The calculated change in volume per atom, density of states near the Fermi level and distance to the site's neighbours of a set of point defects in crystals that contain bismuth

For each of 8 point defects in crystals that contain bismuth, the table gives the change in volume per atom, density of states near the Fermi level and distance to the site's neighbours, computed with r2SCAN using the VASP code.

| crystal | crystal structure | defect | change in volume (%) | DOS within 0.4 eV of the Fermi level (states/eV per atom) | mean distance to neighbours (Å) |
|---|---|---|---|---|---|
| GaInBi2 | R-3m | Cd-doped, cell of 28 atoms | -0.44 | 0.538 | 3.10 |
| LuBi | rock salt | 12.5% Si | -2.88 | 0.190 | 2.92 |
| PtBi2 | Pa-3 | 25% Ag | 2.77 | 0.409 | 2.91 |
| AgBiTe2 | R-3m | P-doped, cell of 28 atoms | -2.08 | 0.309 | 2.78 |
| PdBi | NiAs type | 6.25% Sb | -0.68 | 0.455 | 2.76 |
| La2BiO2 | I4/mmm | S-doped, cell of 25 atoms | 3.81 | 0.175 | 2.64 |
| GaIn2BiP2 | P3m1 | Ge-doped, cell of 24 atoms | -2.77 | 0.103 | 2.49 |
| BaBiO3 | C2/m | 8.33% N | -1.27 | 0.107 | 2.14 |

A larger distance to the site's neighbours tends to go with a higher density of states near the Fermi level in this table. The trend is not without exceptions. The distance to the site's neighbours of LuBi with 12.5% Si is larger than that of PdBi with 6.25% Sb, 2.92 Å compared with 2.76 Å, but the density of states near the Fermi level of LuBi with 12.5% Si is lower: 0.190 states/eV per atom against 0.455 states/eV per atom.